# Computed change in volume per atom, maximum gap near the Fermi level and distance to the site's neighbours of point defects in crystals that contain zirconium

This page collects calculated values of change in volume per atom, maximum gap near the Fermi level and distance to the site's neighbours for 10 point defects in crystals that contain zirconium. All calculations were carried out in Quantum ESPRESSO 7.5 with PBE.

```
crystal	crystal structure	defect	change in volume (%)	max. gap near the Fermi level (eV)	mean distance to neighbours (Å)
ZrO2	P4_2/nmc	Hf-doped, cell of 24 atoms	-0.23	4.10	2.072
SrZrO3	Pnma	4.17% F	0.70	3.82	2.278
Zr3HfO8	P-42m	Ti-doped, cell of 24 atoms	-2.41	3.48	1.885
BaZrO3	cubic perovskite	Hf-doped, cell of 35 atoms	-0.22	3.23	2.105
ZrHfO4	P-4m2	N-doped, cell of 24 atoms	0.72	2.76	2.097
ZrTiO4	I-4m2	11.1% Pd	0.44	1.37	2.040
ZrTiPb2O6	P4mm	8.33% Cl	11.70	2.65	2.564
ZrMnO3	R3c	Ga-doped, cell of 40 atoms	-0.44	1.52	2.075
ZrHf2TiO8	I-42m	La-doped, cell of 48 atoms	3.05	3.27	2.437
Li2ZrMoO6	R3	Mg-doped, cell of 40 atoms	0.45	2.57	2.026
```

The maximum gap near the Fermi level is largest for Hf-doped ZrO2 and smallest for ZrTiO4 with 11.1% Pd, with values of 4.10 eV and 1.37 eV respectively. No clear relation between the maximum gap near the Fermi level and the distance to the site's neighbours is apparent in this table.